For each of 6 point defects in crystals that contain fluorine, the table gives maximum atomic spin moment and maximum gap near the Fermi level. These are HSE06@PBE results obtained with GPAW. The calculations use structures relaxed earlier with PBE+D3(BJ).

| crystal | crystal structure | defect | max. spin moment of an atom (μB) | max. gap near the Fermi level (eV) |
|---|---|---|---|---|
| Mg3Cl5F | P3m1 | Cl interstitial, cell of 37 atoms | 0.249 | 3.7 |
| AsPN2F4 | Cm | O-doped, cell of 24 atoms | 0.210 | 3.0 |
| SbAsF6 | Pm | Si-doped, cell of 32 atoms | 0.349 | 3.2 |
| BiF5 | I4/m | F vacancy (1-fold site), cell of 23 atoms | 0.212 | 3.4 |
| PbF4 | I4/mmm | Pb vacancy, cell of 24 atoms | 0.787 | 3.2 |
| SbOF | Pnma | Se-doped, cell of 24 atoms | 0.275 | 2.5 |

The largest maximum gap near the Fermi level belongs to the Cl interstitial in Mg3Cl5F, at 3.7 eV. The smallest belongs to Se-doped SbOF, at 2.5 eV. In this table, maximum gap near the Fermi level does not follow maximum atomic spin moment in any clear way.